# Calculated density, band gap and effective electron mass for a set of crystals of space group C2/m

Below are TPSS values of density, band gap and effective electron mass for 11 crystals of space group C2/m, obtained with VASP.

```
crystal       density (g/cm³)  band gap (eV)  electron mass (mₑ)
GaInO3                  6.527          1.424                0.18
Cd2GeSn2O8              6.011          0.823                0.20
Zn2GeSn2O8              5.705          1.233                0.21
Ga2O3                   5.792          2.250                0.23
Mg2GeSn2O8              4.885          1.799                0.29
AlGaO3                  4.705          3.389                0.30
Al3InO6                 4.431          3.366                0.34
Ga2Si2O7                4.401          3.760                0.37
InAu7O4                11.569          0.354                0.77
Y4HfTi2SnO14            5.904          3.095                1.64
Y4Hf2TiSnO14            6.537          3.133                1.66
```

Extremes of band gap: Ga2Si2O7 at 3.760 eV and InAu7O4 at 0.354 eV. Where the band gap is larger, the density is usually lower.

Counter to this, the density of Y4Hf2TiSnO14 (6.537 g/cm³) is higher than that of Zn2GeSn2O8 (5.705 g/cm³), although Y4Hf2TiSnO14 has the larger band gap (3.133 eV against 1.233 eV). Averaged over the 3 crystals that contain germanium, the band gap is 1.285 eV. The remaining crystals average 2.596 eV.